## Volume per atom and formation energy for a set of crystals that contain barium

Using MACE-MPA-0 in MACE, I worked out the volume per atom and formation energy for 14 crystals that contain barium, and these calculated values make up the table below. Unlike the other columns, the mean atomic mass comes straight from the formula rather than from the calculations.

| crystal | volume per atom (Å³) | formation energy (eV/atom) | mean atomic mass (u) |
|---|---|---|---|
| BaTi2PbS6 (P4/mmm) | 21.998 | -1.201 | 63.3 |
| Ba2HfTiO6 (Amm2) | 14.274 | -3.378 | 59.7 |
| Ba3Zr2SnO9 (P-3m1) | 15.140 | -3.044 | 57.1 |
| BaAu4Sb2 (R-3m) | 25.707 | -0.349 | 167.0 |
| Ba3SrBi2 (Immm) | 44.213 | -0.780 | 152.9 |
| KBaTiNbO6 (F-43m) | 13.211 | -2.903 | 41.3 |
| Ba2CuTeO2 (P4/mmm) | 22.294 | -1.774 | 83.0 |
| Ba4BiPSe (I4mm) | 44.620 | -0.995 | 124.0 |
| BaCa2Sn3O9 (P4/mmm) | 13.847 | -2.264 | 47.8 |
| BaSi4 (I4/mmm) | 21.548 | -0.112 | 49.9 |
| BaHfN2 (R3m) | 20.210 | -1.011 | 86.0 |
| Ba2ScNbO6 (Amm2) | 14.711 | -3.173 | 50.9 |
| Ba2TaBiO6 (Pmm2) | 18.485 | -2.609 | 76.1 |
| BaSr2Sn4PbO12 (P4/mmm) | 14.057 | -2.134 | 59.3 |

Looking at the formation energy, the two ends of the range are BaSi4 at -0.112 eV/atom and Ba2HfTiO6 at -3.378 eV/atom. In most cases a higher formation energy goes with a larger volume per atom. KBaTiNbO6 and Ba2HfTiO6 are a case where the tendency fails, since KBaTiNbO6 has the higher formation energy (-2.903 eV/atom compared with -3.378 eV/atom) but a volume per atom that is smaller (13.211 Å³ compared with 14.274 Å³). Another case that does not fit is BaCa2Sn3O9 against Ba3Zr2SnO9. Although BaCa2Sn3O9 has the higher formation energy, at -2.264 eV/atom rather than -3.044 eV/atom, its volume per atom of 13.847 Å³ is smaller than the 15.140 Å³ calculated for Ba3Zr2SnO9. The mean formation energy is -2.660 eV/atom for the 8 crystals that contain oxygen and -0.741 eV/atom for all the others. Ba4BiPSe (formation energy -0.995 eV/atom) and BaHfN2 (formation energy -1.011 eV/atom) are nearly identical in formation energy but not in volume per atom, which is 44.620 Å³ and 20.210 Å³ respectively.